Below are volume per atom, formation energy and density for 8 crystals that contain carbon. These are calculated values, obtained with r2SCAN in the unnamed code. The mean atomic mass needs no calculation. It is fixed by the formula.

\begin{tabular}{lrrrr}
\hline
crystal & volume per atom (Å³) & formation energy (eV/atom) & density (g/cm³) & mean atomic mass (u) \\
\hline
Mg2C (antifluorite) & 13.285 & 0.125 & 2.5 & 20.21 \\
Si4GeC3 (P3m1) & 13.380 & 0.032 & 3.4 & 27.63 \\
LaB3C3 (R3m) & 10.042 & -0.193 & 4.9 & 29.62 \\
CdHgC2N4 (R-3m) & 13.652 & 0.211 & 6.0 & 49.13 \\
TaSi2SnC2 (P3m1) & 14.258 & 0.191 & 7.4 & 63.31 \\
Nb3BC (Pmc2\_1) & 12.241 & -0.507 & 8.2 & 60.31 \\
Zr2Hf4C5N (C2) & 12.535 & -1.292 & 10.7 & 80.87 \\
TiTa3C4 (Pm-3m) & 10.887 & -0.869 & 12.2 & 79.85 \\
\hline
\end{tabular}

CdHgC2N4 has the highest formation energy in the table, at 0.211 eV/atom. Zr2Hf4C5N has the lowest, at -1.292 eV/atom. Where the volume per atom is larger, the formation energy is mostly higher too. Zr2Hf4C5N and LaB3C3 go against this tendency. Zr2Hf4C5N has the larger volume per atom of the two (12.535 Å³ against 10.042 Å³). Yet its formation energy is lower: -1.292 eV/atom against -0.193 eV/atom.